## Table of net spin moment per atom outside the frozen 4f shells and volume per atom for crystals of space group C2/m that contain boron

Listed below are 8 crystals of space group C2/m that contain boron and their net spin moment per atom outside the frozen 4f shells and volume per atom, each computed in VASP with PBE.

| crystal | net moment per atom, without frozen 4f (μB) | volume per atom (Å³) |
|---|---|---|
| Sm2Fe4NiB4 | 0.548 | 12.44 |
| Nd2Ni5B4 | 0.000 | 12.47 |
| Nd2Fe13Co4B2 | 1.584 | 12.96 |
| Tm2Cr5Be2B2 | 0.000 | 13.26 |
| HoSc2FeB4 | 0.156 | 13.79 |
| Dy8Fe2Rh3B12 | 0.103 | 14.17 |
| Tb7Cr4B9 | 0.406 | 17.48 |
| Nd7Fe4B9 | 0.046 | 17.98 |

For the crystals listed here, the volume per atom and the net spin moment per atom outside the frozen 4f shells appear to be unrelated.